For 6 crystals of space group Pmmn, LDA calculations in VASP yield the band gaps shown in the table. These calculations use structures previously relaxed with PBE+D3(BJ). The mean atomic mass column reflects the formula of each crystal, not a computed value.

| crystal | mean atomic mass (u) | band gap (eV) |
|---|---|---|
| CuTe | 96 | 0.000 |
| ZrMoS4 | 53 | 0.000 |
| TiBrN | 47 | 0.493 |
| WMoSe4 | 99 | 0.743 |
| V2O5 | 26 | 1.730 |
| InBrO | 70 | 1.859 |

In this set the band gap does not follow the mean atomic mass in any clear way.